We calculated the volume per atom, density and formation energy of 7 crystals of space group P31m that contain nitrogen. The method was PBEsol, and the program was VASP. The results are in the table. The mean atomic mass was not a result of the calculations. It followed from the formula.

| crystal | mean atomic mass (u) | volume per atom (Å³) | density (g/cm³) | formation energy (eV/atom) |
|---|---|---|---|---|
| In6As5N | 89.79 | 25.6 | 5.83 | −0.1160 |
| Ga6As5N | 67.25 | 20.3 | 5.50 | −0.2801 |
| ZrHf3Ti2C3N3 | 66.71 | 11.2 | 9.86 | −1.2790 |
| AlGa2In9N12 | 57.00 | 14.4 | 6.58 | −0.1879 |
| Al2GaIn9N12 | 55.21 | 14.3 | 6.42 | −0.2525 |
| Al6As5N | 45.88 | 20.1 | 3.78 | −0.5205 |
| Sc2AlIn3N6 | 45.45 | 14.1 | 5.35 | −0.8183 |

In6As5N had the largest volume per atom in the table, 25.6 Å³. ZrHf3Ti2C3N3 had the smallest, 11.2 Å³. We saw a tendency in the table. Where the formation energy was higher, the volume per atom was mostly larger too.

The tendency failed for AlGa2In9N12 and Ga6As5N. AlGa2In9N12 had a higher formation energy (−0.1879 eV/atom against −0.2801 eV/atom). But its volume per atom of 14.4 Å³ was smaller than the 20.3 Å³ of Ga6As5N. The series Al6As5N 20.1 Å³, Ga6As5N 20.3 Å³, In6As5N 25.6 Å³ replaced one element by the next in its group. Each step raised the volume per atom. The 3 crystals that contain arsenic had a mean volume per atom of 22.0 Å³. The others averaged 13.5 Å³.